Calculated distance to the site's neighbours and change in volume per atom of antimony-doped crystals that contain sulfur

The table lists the distance to the site's neighbours and change in volume per atom of 12 antimony-doped crystals that contain sulfur, calculated with r2SCAN+D3(BJ) in VASP.

<table>
<tr><th>crystal</th><th>crystal structure</th><th>defect</th><th>mean distance to neighbours (Å)</th><th>change in volume (%)</th></tr>
<tr><td>MoS2</td><td>P6_3/mmc</td><td>Sb-doped, cell of 24 atoms</td><td>2.5164</td><td>3.894</td></tr>
<tr><td>In2SeS</td><td>Pm</td><td>Sb-doped, cell of 32 atoms</td><td>2.7609</td><td>1.559</td></tr>
<tr><td>TaSnSe2S2</td><td>Pm</td><td>Sb-doped, cell of 24 atoms</td><td>2.9256</td><td>1.896</td></tr>
<tr><td>Mo2Se3S</td><td>P3m1</td><td>Sb-doped, cell of 24 atoms</td><td>2.7543</td><td>1.243</td></tr>
<tr><td>TaS2</td><td>R-3m</td><td>Sb-doped, cell of 24 atoms</td><td>2.5667</td><td>3.842</td></tr>
<tr><td>ZrSnSeS3</td><td>P3m1</td><td>Sb-doped, cell of 24 atoms</td><td>2.8986</td><td>1.364</td></tr>
<tr><td>PtSnS4</td><td>P-3m1</td><td>Sb-doped, cell of 24 atoms</td><td>2.6163</td><td>-0.571</td></tr>
<tr><td>W4Te2Se3S3</td><td>P3m1</td><td>Sb-doped, cell of 36 atoms</td><td>2.7768</td><td>-0.530</td></tr>
<tr><td>TiSn2S6</td><td>P-3m1</td><td>Sb-doped, cell of 36 atoms</td><td>2.5902</td><td>0.214</td></tr>
<tr><td>TiSnSeS3</td><td>P3m1</td><td>Sb-doped, cell of 24 atoms</td><td>2.8772</td><td>1.680</td></tr>
<tr><td>HfSeS</td><td>P-3m1</td><td>Sb-doped, cell of 24 atoms</td><td>2.8907</td><td>2.037</td></tr>
<tr><td>WMo3S8</td><td>Pmm2</td><td>Sb-doped, cell of 24 atoms</td><td>2.7703</td><td>2.729</td></tr>
</table>

In this table, the distance to the site's neighbours and the change in volume per atom show no clear relation to each other. With 2.9256 Å, the distance to the site's neighbours of Sb-doped TaSnSe2S2 is the largest in the table. The distance to the site's neighbours of Sb-doped MoS2, 2.5164 Å, is the smallest.

A mean distance to the site's neighbours of 2.8406 Å is found for the 7 crystals that contain selenium, against 2.6120 Å for the remaining ones. Although Sb-doped In2SeS and Sb-doped W4Te2Se3S3 are nearly equal in distance to the site's neighbours, 2.7609 Å against 2.7768 Å, they differ clearly in change in volume per atom, 1.559 % against -0.530 %.